Using CP2K and LDA, the mean nearest-neighbour distance, ionisation energy, band gap and electron affinity were calculated for 9 films that contain indium, as listed in the table below.

| crystal | crystal structure | film | mean nearest-neighbour distance (Å) | ionisation energy (eV) | band gap (eV) | electron affinity (eV) |
|---|---|---|---|---|---|---|
| Al5Ga3In2N10(11-20) | – | 8 Å, In at the surface | 1.874 | 5.517 | 1.42 | 4.1 |
| GaIn2N3(100) | Cmc2_1 | 10.4 Å | 1.992 | 5.511 | 0.57 | 4.9 |
| InN(10-10) | wurtzite | 6.1 Å | 2.058 | 5.522 | 0.63 | 4.9 |
| GaInP2(11-20) | R3m | 7.9 Å | 2.303 | 5.215 | 0.92 | 4.3 |
| Al3InBAs5(11-20) | R3m | 7.9 Å | 2.324 | 5.162 | 0.92 | 4.2 |
| AlIn2P3(010) | Cc | 10.5 Å | 2.389 | 5.487 | 1.45 | 4.0 |
| InAs(110) | zinc blende | 8.6 Å | 2.603 | 4.974 | 0.82 | 4.1 |
| In2SbAs(110) | I-42d | 11.2 Å | 2.657 | 4.793 | 0.60 | 4.2 |
| InTlSe2(101) | I4/mcm | 7.6 Å | 2.674 | 5.023 | 1.12 | 3.9 |

The largest band gap belongs to AlIn2P3(010), and the smallest to GaIn2N3(100). In general, where the electron affinity is larger, the band gap is smaller, with some exceptions. It does not hold for GaInP2(11-20) and InAs(110). Here the crystal with the larger electron affinity, GaInP2(11-20) (4.3 eV against 4.1 eV), is also the one whose band gap is larger (0.92 eV against 0.82 eV). On average, the band gap comes to 1.26 eV for the 3 crystals that contain aluminium and to 0.78 eV for the remaining ones.